## Crystals of space group Pm and their calculated Young's modulus and volume per atom

The following table summarizes the Young's modulus and volume per atom of 9 crystals of space group Pm, as calculated with the unnamed plane-wave code at the rVV10 level.

| crystal | Young's modulus (GPa) | volume per atom (Å³) |
|---|---|---|
| Pb4TeSeS2 | 42.83 | 30.926 |
| Ga2TeSe | 38.67 | 28.679 |
| Ge3SnTeSe3 | 33.52 | 27.266 |
| ZnSnS2 | 38.31 | 25.959 |
| Al4Si4TeS3 | 53.73 | 23.605 |
| Ge2SeS | 56.00 | 23.410 |
| ZrTiSe5S | 51.36 | 23.078 |
| ZrTiSe2S4 | 59.02 | 21.339 |
| WMoO6 | 116.75 | 12.865 |

Among the crystals considered, Pb4TeSeS2 has the largest volume per atom, at 30.926 Å³, while the smallest volume per atom, 12.865 Å³, is obtained for WMoO6. In most cases, the Young's modulus is lower where the volume per atom is larger. An exception is found for Pb4TeSeS2 and Ge3SnTeSe3. The volume per atom of Pb4TeSeS2 is larger (30.926 Å³ against 27.266 Å³), yet its Young's modulus is higher (42.83 GPa against 33.52 GPa). When the crystals are grouped, the 4 that contain tellurium show a mean volume per atom of 27.619 Å³, while the remainder show 21.330 Å³.